# Surface energy and maximum atomic spin moment of films with (110) faces

This table holds surface energy and maximum atomic spin moment of 8 films with (110) faces. Each value is a PBE result from VASP.

```
crystal,crystal structure,film,surface energy (J/m²),max. spin moment of an atom (μB)
FeCo3B2(110),Fmm2,7.3 Å,2.552,2.6
CrCo2Si(110),Heusler,6.0 Å,2.163,2.7
Al5CoNi4(110),P4/m,18.3 Å,2.069,0.3
Fe3CoNi2(110),Pmmm,4.1 Å,2.050,2.9
FeRh(110),CsCl type,10.6 Å,1.894,3.2
MnGa(110),P4/mmm,9.6 Å,1.387,3.3
MnAlAu2(110),Heusler,4.5 Å,0.928,4.1
NaCr2S4(110),P2/m,14.9 Å,0.348,2.8
```

4.1 μB for MnAlAu2(110) is the largest maximum atomic spin moment listed. The smallest is 0.3 μB, for Al5CoNi4(110). Mostly, the maximum atomic spin moment is smaller in crystals whose surface energy is higher. Against the trend, FeRh(110) has a higher surface energy than NaCr2S4(110), 1.894 J/m² against 0.348 J/m², and a maximum atomic spin moment that is larger, 3.2 μB against 2.8 μB. Split the table into the 4 crystals that contain cobalt and the rest. The mean maximum atomic spin moment is 2.1 μB in the first group and 3.3 μB in the second. The surface energy of Al5CoNi4(110) (2.069 J/m²) hardly differs from that of Fe3CoNi2(110) (2.050 J/m²). Their maximum atomic spin moment, at 0.3 μB and 2.9 μB, differs a good deal.